### Calculated degree of spin polarisation near the Fermi level and maximum atomic spin moment for crystals of space group P4/mmm

Here are 6 crystals of space group P4/mmm with their degree of spin polarisation near the Fermi level and maximum atomic spin moment. The values come from vdW-DF2 calculations run in SIESTA. These runs start from structures that PBE had already relaxed. The mean atomic mass column isn't a calculated result. It follows directly from the formula.

| crystal | degree of spin polarisation (%) | mean atomic mass (u) | max. spin moment of an atom (μB) |
|---|---|---|---|
| Co6PbSb | 80.60 | 85.32 | 1.074 |
| Mn2NiAg | 59.52 | 69.11 | 3.692 |
| Mn2NiAu | 54.32 | 91.38 | 3.703 |
| Mn2CdNi | 52.38 | 70.24 | 3.614 |
| FeNi | 51.13 | 57.27 | 2.679 |
| FePt | 43.77 | 125.46 | 2.963 |

The largest maximum atomic spin moment belongs to Mn2NiAu (3.703 μB), the smallest to Co6PbSb (1.074 μB). Within this table, knowing the maximum atomic spin moment doesn't help much in guessing the mean atomic mass. Mean maximum atomic spin moment: 3.670 μB for the 3 crystals that contain manganese, 2.239 μB for all others.